### Calculated minimum optical phonon frequency and formation energy of crystals that contain tin

Calculations were carried out with MACE at the MACE-MPA-0 level for 6 crystals that contain tin. The minimum optical phonon frequency and formation energy obtained are listed below.

| crystal | min. optical phonon at Γ (cm⁻¹) | formation energy (eV/atom) |
|---|---|---|
| Si3SnO8 (P3m1) | −207.25 | −2.50 |
| Al2Sn2O7 (C2/m) | −169.13 | −2.14 |
| Hf2Cd3SnO9 (P3m1) | −237.46 | −2.09 |
| SrSnCO (P3m1) | 75.34 | −0.74 |
| CoNi2Sn (F-43m) | 143.05 | −0.03 |
| CoCu5Sn2 (Pmm2) | 79.68 | 0.04 |

The formation energy ranges from −2.50 eV/atom for Si3SnO8 to 0.04 eV/atom for CoCu5Sn2. A tendency is observed for the formation energy to be higher where the minimum optical phonon frequency is higher. Si3SnO8 goes against this: its minimum optical phonon frequency is higher than that of Hf2Cd3SnO9 (−207.25 cm⁻¹ against −237.46 cm⁻¹), yet its formation energy is lower (−2.50 eV/atom against −2.09 eV/atom).

Imaginary phonon frequencies are represented in the table by negative numbers. When at least one is found, the structure cannot be regarded as stable in this form.